## Defect formation energy and maximum shift of a host atom of hydrogen interstitials from calculation

Listed below are 7 hydrogen interstitials with their defect formation energy and maximum shift of a host atom, all calculated with MACE-MPA-0 in MACE 0.3.16.

```
crystal,crystal structure,defect,defect formation energy (eV),max. shift of a host atom (Å)
ZnO,P4_2/mnm,"H interstitial, cell of 33 atoms",0.58,0.9
BaSrTi2O6,P4/mmm,"H interstitial, cell of 31 atoms",2.18,0.7
VGe3,Pm-3n,"H interstitial, cell of 33 atoms",0.85,0.3
SnO2,I-42d,"H interstitial, cell of 25 atoms",-0.64,0.2
Al4GeO8,C2/m,"H interstitial, cell of 27 atoms",0.49,0.2
Si5GeN8,Pm,"H interstitial, cell of 29 atoms",0.13,0.1
TaNbN,P31m,"H interstitial, cell of 28 atoms",-0.31,0.0
```

Values of defect formation energy range from -0.64 eV for the H interstitial in SnO2 up to 2.18 eV for the H interstitial in BaSrTi2O6. Sorting by maximum shift of a host atom shows a tendency: the larger the maximum shift of a host atom, the higher the defect formation energy, with some departures. For the H interstitial in SnO2 (maximum shift of a host atom 0.2 Å, defect formation energy -0.64 eV) and the H interstitial in Si5GeN8 (maximum shift of a host atom 0.1 Å, defect formation energy 0.13 eV), the tendency fails: the larger maximum shift of a host atom belongs to the H interstitial in SnO2, yet its defect formation energy is lower.